Films with (10-11) faces: mean nearest-neighbour distance and surface energy

For 8 films with (10-11) faces, we calculated the mean nearest-neighbour distance and surface energy with PET-OMAD-S, using UPET 0.3.1, and collect the results here.

```
crystal          crystal structure    film  mean nearest-neighbour distance (Å)  surface energy (J/m²)
Ga2Se3(10-11)                 R-3c   8.0 Å                                2.462                 -0.067
Mg(10-11)                     R-3m  11.0 Å                                3.122                  0.644
InAuSn(10-11)                 R-3m   8.0 Å                                2.737                  0.656
Mg3Cd(10-11)              P6_3/mmc  14.9 Å                                3.026                  0.789
SrAl2Si2(10-11)              P-3m1   6.5 Å                                2.574                  1.008
Li2ZrN2(10-11)               P-3m1   7.5 Å                                1.938                  2.090
AlCoO3(10-11)                  R-3   7.9 Å                                1.808                  2.596
Fe(10-11)                      hcp  11.2 Å                                2.334                  3.175
```

On the whole, entries whose surface energy is higher show a smaller mean nearest-neighbour distance. Compare Mg3Cd(10-11) and Ga2Se3(10-11): Mg3Cd(10-11) has the higher surface energy, 0.789 J/m² against -0.067 J/m², yet its mean nearest-neighbour distance of 3.026 Å is larger than the 2.462 Å found for Ga2Se3(10-11). The highest surface energy in the table belongs to Fe(10-11) (3.175 J/m²), the lowest to Ga2Se3(10-11) (-0.067 J/m²).